# Numerical experiment: density and mean nearest-neighbour distance of crystals of four elements

The following table gives the density and mean nearest-neighbour distance of 18 crystals of four elements. The values are results of MACE-MPA-0 calculations carried out in MACE. Mean atomic masses were obtained from the formulae rather than computed.

| crystal | structure | mean atomic mass (u) | density (g/cm³) | mean nearest-neighbour distance (Å) |
|---|---|---|---|---|
| NiPd2Ir5Si8 | Cm | 91 | 10.552 | 2.387 |
| CaTiTeO2 | P4/mmm | 50 | 4.500 | 2.341 |
| AlIn2Sb2As | P3m1 | 96 | 5.024 | 2.667 |
| ScGa2BN4 | Pm | 31 | 4.811 | 1.773 |
| Al3SbAsP | Imm2 | 51 | 3.526 | 2.469 |
| TaGeSnC | P3m1 | 96 | 8.585 | 2.290 |
| AlGaIn2Sb4 | R3m | 102 | 5.130 | 2.744 |
| Zr2CrMo5N8 | P2/m | 52 | 8.181 | 2.158 |
| Ba2ScSbO6 | Fm-3m | 54 | 6.233 | 2.216 |
| ZrHfTa2O8 | P-4m2 | 63 | 9.508 | 2.056 |
| LaGdGe2Sn2 | Pmm2 | 113 | 7.050 | 2.843 |
| HfSi4Ge2C3 | P3m1 | 47 | 5.554 | 2.097 |
| CdSi2SnO7 | C2 | 36 | 4.875 | 1.733 |
| MgHg3SO3 | P3m1 | 88 | 7.535 | 2.204 |
| Ni5Ru3Si2Ge2 | P3m1 | 67 | 9.040 | 2.421 |
| Si2Ge3SnN8 | Pm | 36 | 4.723 | 1.807 |
| Ti4Ni4Si3Ge | Pm | 49 | 5.987 | 2.414 |
| LaTi2AgO6 | P4/mmm | 44 | 6.035 | 2.108 |

Sorting the table by mean nearest-neighbour distance shows the mean atomic mass increasing for the most part. An exception is Al3SbAsP: its mean nearest-neighbour distance is larger than that of TaGeSnC (2.469 Å against 2.290 Å), yet its mean atomic mass is lower (51 u against 96 u).

Ti4Ni4Si3Ge and ZrHfTa2O8 likewise depart from the tendency. With 2.414 Å against 2.056 Å, Ti4Ni4Si3Ge has the larger mean nearest-neighbour distance, but its mean atomic mass (49 u) is lower than that of ZrHfTa2O8 (63 u). Of the crystals in the table, LaGdGe2Sn2 has the largest mean nearest-neighbour distance, at 2.843 Å, and CdSi2SnO7 the smallest, at 1.733 Å. NiPd2Ir5Si8 and Ti4Ni4Si3Ge have almost the same mean nearest-neighbour distance (2.387 Å and 2.414 Å) but a clearly different mean atomic mass (91 u and 49 u).